Calculated change in volume per atom and distance to the site's neighbours for point defects in crystals that contain cobalt

Each of the 12 point defects in crystals that contain cobalt in the table has its change in volume per atom and distance to the site's neighbours listed, as calculated with MEAM in LAMMPS 22 Jul 2025.

```
crystal    crystal structure                      defect  change in volume (%)  mean distance to neighbours (Å)
FeCo               CsCl type  Mn-doped, cell of 32 atoms                  -0.2                           2.4501
Mn3Fe3Co2              P-4m2                    16.7% Ni                   0.0                           2.4529
Mn2FeCo                 P4mm                      25% Ni                   0.2                           2.4560
Fe5Co                   Cmmm                    11.1% Ni                   0.0                           2.4577
AlCo               CsCl type                      25% Ni                   0.4                           2.4792
Fe9Co7                 Pm-3m                    11.1% Mn                   0.2                           2.4796
Fe4Co                   R-3m                      25% Mn                   0.3                           2.4836
MnCo4Ni3               P-4m2                    6.25% Fe                   0.3                           2.5181
Co                  P6_3/mmc                    2.78% Fe                   0.3                           2.5212
Fe2CoNi2                  Cm                    7.14% Mn                   0.1                           2.5312
Al3Co             Cu3Au type                      25% Ni                  -0.1                           2.6849
Al7Co                    P-1  Ni-doped, cell of 32 atoms                   0.1                           2.7216
```

Ni-doped Al7Co tops the table in distance to the site's neighbours with 2.7216 Å, while Mn-doped FeCo comes last with 2.4501 Å. Sorting the crystals by change in volume per atom leaves the distances to the site's neighbours without a clear trend. The 3 crystals that contain aluminium have a mean distance to the site's neighbours of 2.6286 Å. The others average 2.4834 Å.